Using the unnamed code and r2SCAN, we calculated the surface energy and mean nearest-neighbour distance of 6 films with (11-20) faces, and the table that follows lists them for each crystal.

| crystal | crystal structure | film | surface energy (J/m²) | mean nearest-neighbour distance (Å) |
|---|---|---|---|---|
| ScGa3C3(11-20) | P-6m2 | 8.6 Å | -0.172 | 2.01 |
| CsCrS2(11-20) | R-3m | 7.3 Å | 0.396 | 2.61 |
| GeSn3C2(11-20) | P3m1 | 7.6 Å | 0.880 | 2.23 |
| SnC(11-20) | P3m1 | 7.2 Å | 0.914 | 1.89 |
| ThHg2(11-20) | P6_3/mmc | 9.7 Å | 1.171 | 3.01 |
| ZrV2CN2(11-20) | P3m1 | 9.1 Å | 2.159 | 1.97 |

Knowing the mean nearest-neighbour distance of a crystal here tells you little about its surface energy, since the two show no clear connection. The mean nearest-neighbour distance is largest for ThHg2(11-20), at 3.01 Å, and smallest for SnC(11-20), at 1.89 Å.